## Memo on mean nearest-neighbour distance and surface energy of films with (110) faces

The table below lists the mean nearest-neighbour distance and surface energy of 12 films with (110) faces, which I calculated with PET-OMat-S+D3(BJ) in UPET.

| crystal | crystal structure | film | mean nearest-neighbour distance (Å) | surface energy (J/m²) |
|---|---|---|---|---|
| SiO2(110) | I-4 | 12.3 Å | 1.61 | 1.7 |
| AgGaS2(110) | I-42d | 6.1 Å | 2.29 | 0.6 |
| YSc3InN5(110) | I4mm | 6.9 Å | 2.22 | 1.4 |
| HgSe(110) | zinc blende | 20.0 Å | 2.64 | 0.3 |
| LuN(110) | rock salt | 10.1 Å | 2.22 | 2.9 |
| RbBr(110) | CsCl type | 8.6 Å | 3.55 | 0.3 |
| YN(110) | rock salt | 10.4 Å | 2.28 | 2.5 |
| ZnSe(110) | zinc blende | 12.0 Å | 2.42 | 0.5 |
| GaP(110) | zinc blende | 5.8 Å | 2.34 | 1.1 |
| ZnS(110) | zinc blende | 13.3 Å | 2.30 | 0.7 |
| HgTe(110) | zinc blende | 11.8 Å | 2.80 | 0.3 |
| GaSb(110) | zinc blende | 17.3 Å | 2.65 | 0.7 |

YN(110) and ZnS(110) differ little in mean nearest-neighbour distance (2.28 Å versus 2.30 Å) and clearly in surface energy (2.5 J/m² versus 0.7 J/m²). Crystals with a larger mean nearest-neighbour distance tend to have a lower surface energy, though not in every case. Not every crystal fits. Compared with AgGaS2(110), GaP(110) has a larger mean nearest-neighbour distance (2.34 Å versus 2.29 Å) but a higher surface energy (1.1 J/m² versus 0.6 J/m²). Averaged over the 3 crystals that contain nitrogen, the surface energy is 2.3 J/m², against 0.7 J/m² for the rest.